Calculations with PBE in VASP gave the gap between filled and empty levels and change in volume per atom of 10 point defects in crystals that contain lithium, which are collected in the table.

| crystal | crystal structure | defect | gap between filled and empty levels (eV) | change in volume (%) |
|---|---|---|---|---|
| LiRhO2 | Fd-3m | Cd-doped, cell of 32 atoms | 0.00 | 4.9 |
| K2LiAlH6 | R-3m | Na-doped, cell of 40 atoms | 2.49 | 3.5 |
| NaLiN2O6 | R-3 | Zn-doped, cell of 40 atoms | 0.02 | 0.1 |
| Li2ZnSnS4 | I-4 | Ga-doped, cell of 32 atoms | 0.00 | -1.7 |
| Li4IN | R-3m | 25% Ni | 0.00 | -2.9 |
| LiH | rock salt | Co-doped, cell of 54 atoms | 1.01 | -1.4 |
| Li2BrCl | P4/mmm | Pb-doped, cell of 32 atoms | 0.74 | 15.6 |
| Li6Hf2O7 | C2/c | Ti-doped, cell of 30 atoms | 3.16 | -2.9 |
| Li2NbBiO6 | R-3 | 8.33% P | 0.00 | 20.4 |
| LiP5 | Pna2_1 | Ge-doped, cell of 24 atoms | 0.10 | 1.1 |

Within this set, the change in volume per atom gives no clear indication of the gap between filled and empty levels.